Debye temperature, shear modulus, longitudinal speed of sound and bulk modulus for a set of crystals that contain tantalum

The table below lists Debye temperature, shear modulus, longitudinal speed of sound and bulk modulus for 16 crystals that contain tantalum, all calculated at the MACE-MPA-0 level with MACE 0.3.16.

| crystal | elastic Debye temperature (K) | shear modulus (GPa) | longitudinal speed of sound (km/s) | bulk modulus (GPa) |
|---|---|---|---|---|
| Li16Ta2P8O (R-3) | 429.69 | 30.55 | 5.6 | 48 |
| ScTaSn2O6 (Amm2) | 300.63 | 30.68 | 4.5 | 91 |
| Li2Ta3MnO8 (R3m) | 292.92 | 29.31 | 4.2 | 92 |
| ScTaGe2O6 (Amm2) | 326.49 | 30.69 | 4.9 | 93 |
| La3YTa2Nb2O16 (C2) | 385.83 | 50.60 | 5.4 | 121 |
| Ta12Ga3Ge (Fm-3) | 280.22 | 71.57 | 3.8 | 122 |
| ScTaGa2 (Pmmm) | 335.83 | 60.04 | 4.8 | 122 |
| Li2TaNbO6 (P4/m) | 599.47 | 92.71 | 7.0 | 140 |
| LuScTaNbO8 (P2) | 425.75 | 60.57 | 5.8 | 153 |
| Ta2Al9W (Fmmm) | 505.88 | 104.12 | 6.4 | 161 |
| BaTaO3 (cubic perovskite) | 398.37 | 72.08 | 5.5 | 162 |
| HfTaSi4 (C2/m) | 469.03 | 106.15 | 6.0 | 165 |
| TaNb2N5 (Cmc2_1) | 429.86 | 63.32 | 6.4 | 198 |
| TaVWSi6 (I4mm) | 582.67 | 140.63 | 7.2 | 226 |
| TaNb3SiC3 (P3m1) | 542.71 | 124.74 | 7.0 | 258 |
| TaNb7C8 (Fmm2) | 470.54 | 82.86 | 7.3 | 330 |

At 140.63 GPa, the shear modulus of TaVWSi6 is the highest in the set, while Li2Ta3MnO8 comes lowest with 29.31 GPa. As a rule, a higher shear modulus goes along with a higher bulk modulus in this table.

The trend does not hold for Li2TaNbO6 and TaNb2N5. Although Li2TaNbO6 has the higher shear modulus (92.71 GPa against 63.32 GPa), its bulk modulus is lower: 140 GPa against 198 GPa. Averaged over the 3 crystals that contain silicon, the shear modulus is 123.84 GPa, compared with 59.93 GPa for all others.